Listed below are the maximum atomic spin moment and density of states near the Fermi level of 9 point defects in crystals that contain cobalt, as calculated with PBEsol using GPAW 26.7.0 with local orbitals.

```
crystal   crystal structure                                      defect  max. spin moment of an atom (μB)  DOS within 0.4 eV of the Fermi level (states/eV per atom)
TaNbCo4               F-43m         Co-on-Nb antisite, cell of 24 atoms                              1.14                                                      1.434
Fe2CoPt               P-6m2                                    11.1% Al                              2.58                                                      1.189
CoCu                WC type         Cu-on-Co antisite, cell of 36 atoms                              1.49                                                      0.988
Co3Sn2S2               R-3m  Sn vacancy (8-fold site), cell of 27 atoms                              0.00                                                      0.541
Co                      fcc                  Mn-doped, cell of 27 atoms                              2.43                                                      1.250
FeCo2Si             Heusler                  Rh-doped, cell of 32 atoms                              2.62                                                      1.089
FeCo2                 P-3m1                                      25% Pt                              2.36                                                      1.133
FeCo              CsCl type                  Pt-doped, cell of 32 atoms                              2.65                                                      0.788
HfCo2           cubic Laves         Co-on-Hf antisite, cell of 24 atoms                              0.94                                                      1.353
```

The largest maximum atomic spin moment in the table is found for Pt-doped FeCo, at 2.65 μB, and the smallest for the Sn vacancy in Co3Sn2S2, at 0.00 μB. For the crystals in the table, the maximum atomic spin moment gives no clear indication of the density of states near the Fermi level. Among the crystals in the table, 4 contain iron. Their mean maximum atomic spin moment is 2.55 μB, while that of the others is 1.20 μB.